# Results for crystals that contain nickel: Poisson's ratio and elastic constant C44

For each of 20 crystals that contain nickel, the table lists the Poisson's ratio and elastic constant C44. These are computed values, obtained with PET-OMat-S as implemented in UPET.

```
crystal               Poisson's ratio  C44 (GPa)
CoNiPd (P3m1)                  0.3055         70
Ni2AuSn (Heusler)              0.4287         62
Fe5Ni2Pd2Pt (P4mm)             0.2327        125
In4NiPd (P4/mmm)               0.3396         27
Fe3Co4Ni2Sn3 (P-3m1)           0.4241         23
AlNi6Pt (P4/mmm)               0.3133        118
Co7NiSi8 (R3)                  0.2826        105
SrNi5 (P6/mmm)                 0.2909         65
KNiO2 (I-42d)                  0.3599         19
NiPtTe2 (P-3m1)                0.3853         22
InNi2Cu (P-6m2)                0.3406         34
AlNi2SbO6 (R3)                 0.2633        105
Co6Ni2SiGe3 (P3m1)             0.4043         40
CoNiRu2 (P3m1)                 0.2833         97
Al2Ni5Pd (I4/mmm)              0.3178        112
NiRu2 (CdI2 type)              0.2800        109
Co2NiIrGe4 (P4/mmm)            0.4660          1
NiCuRu2 (R3m)                  0.2960         86
MnFeNi3Pt3 (P-4m2)             0.2943        110
Al3NiPtIr (P4mm)               0.3366         99
```

The Poisson's ratio ranges from 0.2327 for Fe5Ni2Pd2Pt to 0.4660 for Co2NiIrGe4. There is a tendency for the Poisson's ratio to be lower when the elastic constant C44 is higher.

Compare Al2Ni5Pd with CoNiRu2. The elastic constant C44 of Al2Ni5Pd is higher (112 GPa against 97 GPa), while its Poisson's ratio is higher (0.3178 against 0.2833), contrary to the tendency. We also find the tendency broken for AlNi6Pt relative to Co7NiSi8. Even though the elastic constant C44 of AlNi6Pt is higher (118 GPa, against 105 GPa for Co7NiSi8), the computed Poisson's ratio of AlNi6Pt, 0.3133, is higher than the 0.2826 obtained for Co7NiSi8.